# Minimum optical phonon frequency, maximum zone-centre phonon frequency without LO shift and density for a set of crystals of space group Amm2

Calculations with MACE-MPA-0+D3(BJ) in MACE give the minimum optical phonon frequency, maximum zone-centre phonon frequency without LO shift and density of the 16 crystals of space group Amm2 listed here.

```
crystal,min. optical phonon at Γ (cm⁻¹),"max. phonon at Γ, no LO shift (cm⁻¹)",density (g/cm³)
AlB5P2N4,-187.81,1397,2.416
MgSiP2O8,119.07,1229,3.280
TaSbO5,40.50,874,6.455
HfTiAl4O10,125.44,859,4.807
Ca2TaBiO6,-45.20,854,4.473
CsNbO3,75.61,826,4.813
KScTi2O6,-28.46,814,3.839
KScHf2O6,82.60,802,6.457
KScZr2O6,59.73,789,4.160
Ba2SrTi3O9,-87.31,787,5.654
KYZr2O6,-67.97,786,4.679
CsScHf2O6,87.14,768,7.317
KYSn2O6,-58.61,755,5.714
HfSnPb2O6,-80.11,744,9.485
HfTiPb2O6,17.38,708,9.025
Ba3Ti2SnO9,85.15,701,6.296
```

The density ranges from 2.416 g/cm³ for AlB5P2N4 to 9.485 g/cm³ for HfSnPb2O6. The maximum zone-centre phonon frequency without LO shift and the density broadly move in opposite directions: where the maximum zone-centre phonon frequency without LO shift is higher, the density is mostly lower. One counterexample is TaSbO5, whose maximum zone-centre phonon frequency without LO shift of 874 cm⁻¹ is higher than that of KScZr2O6 (789 cm⁻¹), although its density, 6.455 g/cm³, is higher than the 4.160 g/cm³ of KScZr2O6. HfTiAl4O10 is another exception: it has the higher maximum zone-centre phonon frequency without LO shift (859 cm⁻¹ against 814 cm⁻¹ for KScTi2O6), yet its density is higher, at 4.807 g/cm³ compared with 3.839 g/cm³. On average, the density is 7.418 g/cm³ for the 5 crystals that contain hafnium and 4.707 g/cm³ for the rest. When a phonon frequency in the table is negative, it is in fact imaginary, and the structure cannot be stable in the form shown. Not all of these crystals have necessarily been made. Such calculations cannot tell which can be, and some exist only on paper.